# Densities of states near the Fermi level calculated for crystals that contain titanium

We calculated the densities of states near the Fermi level of 16 crystals that contain titanium with PBE in Elk. The table gives the values. All structures used here had first been relaxed with PBEsol. No calculation was needed for the mean atomic mass, which followed from the formula.

<table>
<tr><th>crystal</th><th>structure</th><th>mean atomic mass (u)</th><th>DOS within 0.2 eV of the Fermi level (states/eV per atom)</th></tr>
<tr><td>Mg2TiB6</td><td>Cmmm</td><td>17.93</td><td>0.216</td></tr>
<tr><td>TiC</td><td>rock salt</td><td>29.94</td><td>0.147</td></tr>
<tr><td>Ti2FeS4</td><td>C2/m</td><td>39.97</td><td>0.550</td></tr>
<tr><td>TiCoSi</td><td>P-62m</td><td>44.96</td><td>0.717</td></tr>
<tr><td>TiNb2N3</td><td>P-3m1</td><td>45.95</td><td>0.428</td></tr>
<tr><td>TiAl2Ni3</td><td>P-3m1</td><td>46.32</td><td>0.389</td></tr>
<tr><td>Ti7V</td><td>P-6m2</td><td>48.25</td><td>1.332</td></tr>
<tr><td>HfTiB2</td><td>Pmc2_1</td><td>61.99</td><td>0.498</td></tr>
<tr><td>TiNbCo4</td><td>F-43m</td><td>62.75</td><td>1.499</td></tr>
<tr><td>TiTa2Si6</td><td>C222</td><td>64.25</td><td>0.234</td></tr>
<tr><td>TiAl2Pd3</td><td>P-3m1</td><td>70.18</td><td>0.376</td></tr>
<tr><td>TiTaCo6</td><td>P-6m2</td><td>72.80</td><td>1.080</td></tr>
<tr><td>Hf2TiCN2</td><td>I4/mmm</td><td>74.15</td><td>0.272</td></tr>
<tr><td>Hf2TiN3</td><td>P-3m1</td><td>74.48</td><td>0.334</td></tr>
<tr><td>TiAl2Pt3</td><td>P-3m1</td><td>114.51</td><td>0.541</td></tr>
<tr><td>Ti2W3</td><td>C2/m</td><td>129.45</td><td>1.065</td></tr>
</table>

In this table, the density of states near the Fermi level and the mean atomic mass showed no clear relation. For TiTaCo6 and Ti2W3, the density of states near the Fermi level was almost the same (1.080 states/eV per atom and 1.065 states/eV per atom), while the mean atomic mass was clearly different (72.80 u and 129.45 u). Of the crystals in the table, TiNbCo4 had the highest density of states near the Fermi level, at 1.499 states/eV per atom, and TiC the lowest density of states near the Fermi level, at 0.147 states/eV per atom.